A table of band gap and lattice parameter a for crystals of space group P2_1 that contain tin

For 13 crystals of space group P2_1 that contain tin we calculated the band gap and lattice parameter a with PBEsol, using VASP 6.6.1, and the results are collected in the table below.

```
crystal    band gap (eV)  a (Å)
SnO2                 2.1  5.404
CaLiSnHO4            2.6  5.498
SiSn                 0.0  6.269
FeCoSn2              0.0  4.977
Ge4SnC               0.5  6.620
Ge5Sn                0.2  6.008
SiGeSn2O8            1.4  6.026
CuAgPdSn             0.0  4.866
SnCO4                1.7  4.932
NbMnSn2              0.0  5.325
HfSnS4               0.8  6.265
Ge4SnPb              0.0  7.360
SiGe4Sn              0.0  7.032
```

The lattice parameter a is largest for Ge4SnPb (7.360 Å) and smallest for CuAgPdSn (4.866 Å). No consistent trend links the lattice parameter a to the band gap in these data.